# Computed mean nearest-neighbour distance and band gap for crystals of two elements

The table lists the calculated mean nearest-neighbour distance and band gap of 9 crystals of two elements, obtained at the r2SCAN+D4 level with VASP. The average atomic mass came from the formula alone, not from the calculations.

```
crystal  structure  mean nearest-neighbour distance (Å)  mean atomic mass (u)  band gap (eV)
RbI      rock salt                                3.682                   106           4.48
KI       rock salt                                3.528                    83           4.62
RbBr     rock salt                                3.450                    83           4.92
BaSe     rock salt                                3.313                   108           2.37
RbCl     rock salt                                3.295                    60           5.59
AuSb2     fluorite                                2.947                   147           0.00
RbF      rock salt                                2.812                    52           6.39
InSe           R3m                                2.647                    97           0.84
HgSe        P3_121                                2.525                   140           1.10
```

The band gap and the mean atomic mass tended to move in opposite directions in this table. The tendency did not hold for BaSe and InSe. Although BaSe had the larger band gap, 2.37 eV against 0.84 eV, its mean atomic mass was higher (108 u against 97 u). Along the series RbF 6.39 eV, RbCl 5.59 eV, RbBr 4.92 eV, RbI 4.48 eV, in which one element moved down a group of the periodic table, the band gap fell at every step.